Table lists 14 crystals that contain tungsten with density, formation energy and mean nearest-neighbour distance, calculated with PBEsol in VASP. Mean atomic mass is not a calculated result. It follows from the formula.

| crystal | structure | density (g/cm³) | formation energy (eV/atom) | mean nearest-neighbour distance (Å) | mean atomic mass (u) |
|---|---|---|---|---|---|
| CrWSe6 | P4/nmm | 4.8 | 0.2645 | 2.2925 | 88.71 |
| WSe3 | P4/ncc | 6.1 | -0.0498 | 2.3468 | 105.19 |
| WSi3O8 | Cmmm | 6.3 | -2.4113 | 1.8115 | 33.01 |
| WSnO4 | I4_1md | 8.2 | -1.7678 | 1.9903 | 61.09 |
| ZrWN2O2 | Pc | 8.5 | -1.8330 | 1.9820 | 55.85 |
| WBi2O6 | Aea2 | 9.4 | -1.7922 | 2.0010 | 77.53 |
| TaWSi3Ge | P4mm | 10.1 | -0.3792 | 2.6401 | 86.95 |
| Zr2HfTaNb4W4 | Pmm2 | 12.4 | -0.0076 | 2.8204 | 137.41 |
| Ta3WMo2N6 | P3 | 12.6 | -0.8937 | 2.0503 | 83.55 |
| Ni2Pt2WMo3 | Pmm2 | 14.5 | -0.1692 | 2.6674 | 122.40 |
| WMo | Ama2 | 14.7 | 0.0876 | 2.5808 | 139.90 |
| Hf3W5N8 | Pmm2 | 15.6 | -0.8867 | 2.1590 | 97.92 |
| TaW2CN2 | P3m1 | 15.7 | -0.5778 | 2.1772 | 98.11 |
| Ir2W | cubic Laves | 20.6 | 0.3165 | 2.6736 | 189.43 |

Where the mean nearest-neighbour distance is larger, the mean atomic mass is mostly higher too. TaWSi3Ge and TaW2CN2 go against the trend. Mean nearest-neighbour distance: 2.6401 Å and 2.1772 Å. Mean atomic mass: 86.95 u and 98.11 u, so the mean atomic mass of TaWSi3Ge is lower. Ni2Pt2WMo3 against WMo is a further case. The mean nearest-neighbour distance of Ni2Pt2WMo3 is larger (2.6674 Å against 2.5808 Å), while its mean atomic mass, at 122.40 u, is lower than the 139.90 u found for WMo.